The table below gives the Poisson's ratio, Grüneisen parameter and density of 10 crystals of space group P3m1, all calculated with PET-OMAD-S in UPET.

```
crystal   Poisson's ratio  Grüneisen parameter at 300 K  density (g/cm³)
Al3PN2               0.28                          0.82             2.92
MgZn2Te3             0.32                          0.73             5.02
MgZn2Se3             0.33                          0.64             4.60
MgZn2S3              0.33                          0.62             3.43
Ga4SbAs3             0.26                          0.60             5.38
ZnCdSeS              0.34                          0.59             5.11
MgZn2O3              0.36                          0.57             4.75
GaInP2               0.29                          0.57             4.50
MgZnO2               0.36                          0.52             4.26
MgHgS2               0.38                          0.43             5.03
```

In most cases, the crystal with the higher Poisson's ratio has the smaller Grüneisen parameter. Not every pair follows the tendency. MgZn2Te3 has a higher Poisson's ratio than Ga4SbAs3 (0.32 against 0.26), yet its Grüneisen parameter of 0.73 is larger than the 0.60 of Ga4SbAs3.